This table collects minimum optical phonon frequency and elastic constant C44 for 13 crystals of three elements, each calculated with SevenNet-0 in SevenNet 0.13.0.

| crystal | structure | min. optical phonon at Γ (cm⁻¹) | C44 (GPa) |
|---|---|---|---|
| VRuSi4 | P4/mmm | 147.5 | 81.8 |
| Al4AsP3 | R-3m | 102.4 | 64.7 |
| Fe2Co3Ni3 | R-3m | 97.0 | 39.5 |
| Mg3GaN | Pm-3m | 91.1 | 29.0 |
| Ga2FePt | P4/mmm | 77.1 | 53.4 |
| Al6AsP5 | P-4m2 | 71.5 | 41.0 |
| Zn2SeS | P3m1 | 67.6 | 22.5 |
| V2GeSn | R3m | 66.4 | 7.0 |
| Ta2VN3 | P-62m | 59.7 | 57.2 |
| Zn2In2O5 | P6_3/mmc | 31.9 | 38.3 |
| Zn4HgS5 | R3m | 31.6 | 21.8 |
| Co6Ag5Ru3 | P3m1 | 12.5 | 19.9 |
| RePbF6 | R-3m | -71.7 | 5.0 |

The highest minimum optical phonon frequency in the table belongs to VRuSi4, at 147.5 cm⁻¹, and the lowest to RePbF6, at -71.7 cm⁻¹. As a rule, the entries with a higher minimum optical phonon frequency are also those with a higher elastic constant C44. The trend does not hold for Mg3GaN and Ta2VN3. Although the minimum optical phonon frequency of Mg3GaN is higher (91.1 cm⁻¹ versus 59.7 cm⁻¹), its elastic constant C44 is lower (29.0 GPa versus 57.2 GPa). In the table, phonon frequencies below zero are imaginary frequencies written as negative numbers. Where they appear, the structure is not stable as given.